# Calculated outward shift of the neighbours, defect formation energy and maximum gap near the Fermi level for point defects in crystals that contain selenium

This covers 19 point defects in crystals that contain selenium. For each one the table gives outward shift of the neighbours, defect formation energy and maximum gap near the Fermi level, calculated with r2SCAN+D3(BJ) in VASP.

| crystal | crystal structure | defect | mean outward shift of neighbours (Å) | defect formation energy (eV) | max. gap near the Fermi level (eV) |
|---|---|---|---|---|---|
| Mo4Te3SeS4 | Cm | Te-on-Mo antisite (next to 4 S and 2 Te), cell of 24 atoms | 0.20 | 5.2 | 0.24 |
| Mo2Se3S | P-6m2 | Se vacancy (site 2 of 3), cell of 35 atoms | −0.03 | 3.0 | 0.27 |
| Hf2Sn2Se5S3 | P3m1 | Sn-on-Hf antisite (site 1 of 2), cell of 36 atoms | 0.04 | 4.1 | 0.28 |
| W2TeSe2S | P3m1 | Se-on-W antisite (next to 3 S and 3 Se), cell of 24 atoms | 0.10 | 5.1 | 0.39 |
| Mo4Se7S | P3m1 | Se vacancy (site 6 of 7), cell of 35 atoms | −0.03 | 3.1 | 0.39 |
| GeSnSe3S | P3m1 | Sn-on-Ge antisite, cell of 24 atoms | 0.09 | −0.7 | 0.43 |
| ScSb3Te4Se2 | Pm | Te vacancy (site 2 of 4), cell of 29 atoms | −0.13 | 2.0 | 0.57 |
| Sb4Se3S3 | P2_1/m | Sb vacancy (next to 5 S and 1 Se), cell of 39 atoms | 0.09 | 2.9 | 0.60 |
| W2Mo2Se7S | P3m1 | Se vacancy (site 1 of 7), cell of 35 atoms | −0.08 | 3.2 | 0.61 |
| GaInSe2 | P3m1 | Se vacancy (site 2 of 4), cell of 31 atoms | −0.25 | 2.4 | 0.62 |
| In2TeSe | Pmn2_1 | Se-on-Te antisite (site 1 of 2), cell of 32 atoms | −0.06 | −0.4 | 0.68 |
| W2Se3S | Pmn2_1 | Se vacancy (site 2 of 3), cell of 23 atoms | −0.08 | 3.1 | 0.72 |
| HfSnSe3S | P3m1 | S-on-Hf antisite, cell of 24 atoms | −0.08 | 6.2 | 0.79 |
| Hf2Se3S | P3m1 | Hf vacancy (next to 3 S and 3 Se), cell of 23 atoms | 0.23 | 7.1 | 0.87 |
| WTeSe | P6_3mc | Te-on-Se antisite, cell of 24 atoms | 0.05 | 0.8 | 0.91 |
| Sn4Se7S | Pm | S-on-Se antisite (site 2 of 7), cell of 24 atoms | −0.02 | −0.2 | 1.00 |
| HfSe2 | CdI2 type | Se vacancy, cell of 26 atoms | 0.33 | 1.7 | 1.21 |
| AlPSe4 | I222 | Al vacancy, cell of 35 atoms | −0.62 | 4.1 | 1.39 |
| SiSe2 | P2_1/c | Se vacancy (site 4 of 4), cell of 23 atoms | −0.01 | 1.3 | 2.43 |

For outward shift of the neighbours, the Se vacancy in HfSe2 is at the top with 0.33 Å. The Al vacancy in AlPSe4 is at the bottom with −0.62 Å. Maximum gap near the Fermi level and outward shift of the neighbours don't seem related here. Neither one tells you much about the other. All defects here are neutral, and the energies refer to exchange of atoms with the pure elements.